### Mean nearest-neighbour distance and work function of films with (10-10) faces

Below are mean nearest-neighbour distance and work function of 19 films with (10-10) faces. All values were calculated with PBE in GPAW.

```
crystal,crystal structure,film,mean nearest-neighbour distance (Å),work function (eV)
FeGe(10-10),P6/mmm,15.7 Å,2.45,4.5
GeSn(10-10),NiAs type,17.8 Å,2.88,4.2
CuAuGe2(10-10),P-3m1,3.4 Å,2.47,4.5
Zr3SiGe2(10-10),–,"10 Å, Si at the surface",2.71,4.4
MgRh2Bi(10-10),–,"7 Å, Mg at the surface",2.68,3.8
FeSi(10-10),NiAs type,4.8 Å,2.31,4.5
NaNbS2(10-10),P6_3/mmc,11.8 Å,2.55,4.1
ZrN(10-10),NiAs type,8.3 Å,2.25,3.9
SiC(10-10),NiAs type,5.0 Å,1.98,5.8
Zr3AlGe2(10-10),–,"10 Å, Al at the surface",2.74,4.1
GaSe(10-10),NiAs type,6.5 Å,2.69,4.8
RbC8(10-10),P6/mmm,17.2 Å,1.62,2.8
Al(10-10),hcp,12.3 Å,2.81,4.0
FeRu4(10-10),–,"12 Å, Fe at the surface",2.61,4.7
Rh2SnBi(10-10),–,"7 Å, Sn at the surface",2.69,4.2
CoRh(10-10),R-3m,5.3 Å,2.50,4.6
NiRu2(10-10),–,"7 Å, Ni at the surface",2.55,4.9
CuPt(10-10),R-3m,5.5 Å,2.60,5.1
RhBi(10-10),–,"7 Å, Bi at the surface",2.72,4.3
```

In this set, mean nearest-neighbour distance does not follow work function in any clear way.